Each row of the table is one of 8 point defects in crystals that contain tantalum. The columns give the defect formation energy, maximum shift of a host atom and gap between filled and empty levels. These are results of r2SCAN calculations in the unnamed plane-wave code.

| crystal | crystal structure | defect | defect formation energy (eV) | max. shift of a host atom (Å) | gap between filled and empty levels (eV) |
|---|---|---|---|---|---|
| Ta2NbN3 | R32 | N vacancy, cell of 23 atoms | 5.1 | 0.02 | 0.0 |
| K3Ta2NbO9 | P4/mmm | Nb-on-Ta antisite, cell of 30 atoms | 0.8 | 0.07 | 2.0 |
| TaNbAl2O8 | Pnc2 | Al-on-Nb antisite, cell of 48 atoms | 4.8 | 0.08 | 0.2 |
| KTaO3 | cubic perovskite | Ta vacancy, cell of 39 atoms | 19.6 | 0.12 | 0.0 |
| Ta3NbN4 | Cmm2 | Ta vacancy (site 1 of 2), cell of 31 atoms | 3.8 | 0.14 | 0.0 |
| Ta2O5 | Cm | O vacancy (site 11 of 11), cell of 41 atoms | 0.6 | 0.20 | 1.6 |
| Ta3NbN4O4 | Cm | Ta interstitial, cell of 37 atoms | 1.7 | 0.43 | 0.3 |
| Ba2TaBiO6 | R-3 | O interstitial, cell of 41 atoms | 0.8 | 0.77 | 3.1 |

The Ta vacancy in KTaO3 has the highest defect formation energy, with 19.6 eV. The O vacancy in Ta2O5 has the lowest, with 0.6 eV. As a rule, a higher defect formation energy goes with a smaller gap between filled and empty levels in this table. The tendency does not hold for the O interstitial in Ba2TaBiO6 and the O vacancy in Ta2O5. The defect formation energy of the O interstitial in Ba2TaBiO6 is 0.8 eV, that of the O vacancy in Ta2O5 is 0.6 eV. The gap between filled and empty levels of the O interstitial in Ba2TaBiO6 is 3.1 eV, that of the O vacancy in Ta2O5 is 1.6 eV, so it is larger for the O interstitial in Ba2TaBiO6. Defects are treated as neutral. The reference for exchanged atoms is the pure elements.